This page gives calculated band gap and ionisation energy for 6 films with (11-20) faces. The calculations were done in Quantum ESPRESSO 7.5 at the PBEsol level.

```json
[
  {"crystal": "InAlN2(11-20)", "crystal structure": "R3m", "film": "5.0 Å", "band gap (eV)": 0.53, "ionisation energy (eV)": 5.0},
  {"crystal": "Y2ScAlN4(11-20)", "crystal structure": "R3m", "film": "6.5 Å", "band gap (eV)": 1.25, "ionisation energy (eV)": 3.3},
  {"crystal": "Be3HgSe2S2(11-20)", "crystal structure": "R3m", "film": "9.1 Å", "band gap (eV)": 1.36, "ionisation energy (eV)": 5.3},
  {"crystal": "AlAs(11-20)", "crystal structure": "wurtzite", "film": "12.0 Å", "band gap (eV)": 1.49, "ionisation energy (eV)": 5.4},
  {"crystal": "Zn3Cd2Se2S3(11-20)", "crystal structure": "R3m", "film": "8.0 Å", "band gap (eV)": 1.97, "ionisation energy (eV)": 6.0},
  {"crystal": "SrAs2O6(11-20)", "crystal structure": "P-31m", "film": "9.8 Å", "band gap (eV)": 2.70, "ionisation energy (eV)": 7.3}
]
```

On the whole, the band gap and the ionisation energy go up together: a larger band gap tends to come with a higher ionisation energy. Y2ScAlN4(11-20) and InAlN2(11-20) go the other way. Although the band gap of Y2ScAlN4(11-20) (1.25 eV) is larger than that of InAlN2(11-20) (0.53 eV), the ionisation energy of Y2ScAlN4(11-20) (3.3 eV) is lower than that of InAlN2(11-20) (5.0 eV). The mean band gap is 1.09 eV for the 3 crystals that contain aluminium and 2.01 eV for all other crystals in the table.